## Crystals that contain beryllium compared by minimum optical phonon frequency and Debye temperature

The table lists the minimum optical phonon frequency and Debye temperature of 14 crystals that contain beryllium, calculated with MACE-MPA-0 in MACE 0.3.16.

\begin{tabular}{lrrr}
\hline
crystal & structure & min. optical phonon at Γ (cm⁻¹) & elastic Debye temperature (K) \\
\hline
MgBe3O4 & I-42m & 327.62 & 939.64 \\
MgBe3O4 & Pm & 219.11 & 914.41 \\
TaVBe2B2 & P-6m2 & 232.66 & 868.46 \\
Na2BeSiO4 & Pc & 121.09 & 654.74 \\
VMnBe & Ama2 & 77.67 & 540.04 \\
TaVBe2Ga2 & P-6m2 & 145.79 & 489.61 \\
ZnBeS2 & P3m1 & 116.90 & 440.42 \\
CaBe6CdS8 & P-42m & 71.28 & 370.86 \\
Mg2BeSeS2 & P3m1 & 46.04 & 289.79 \\
BeSnTeC & I2\_12\_12\_1 & 42.77 & 232.04 \\
Mg2ZnBeTe4 & R3m & 32.36 & 216.00 \\
ZnBePb2As4 & I-42m & 43.59 & 198.63 \\
BeAg2SnSe4 & I-4 & 35.85 & 197.85 \\
BeHg2SeS2 & P3m1 & 19.78 & 170.79 \\
\hline
\end{tabular}

The minimum optical phonon frequency ranges from 19.78 cm⁻¹ for BeHg2SeS2 to 327.62 cm⁻¹ for MgBe3O4 (I-42m). Where the Debye temperature is higher, the minimum optical phonon frequency is mostly higher too. The tendency does not hold for MgBe3O4 (Pm) and TaVBe2B2. Although MgBe3O4 (Pm) has the higher Debye temperature of the two (914.41 K, 868.46 K), its minimum optical phonon frequency of 219.11 cm⁻¹ is lower than the 232.66 cm⁻¹ of TaVBe2B2. Calculations of this sort leave open whether all these crystals can be made. Some have so far existed only on paper.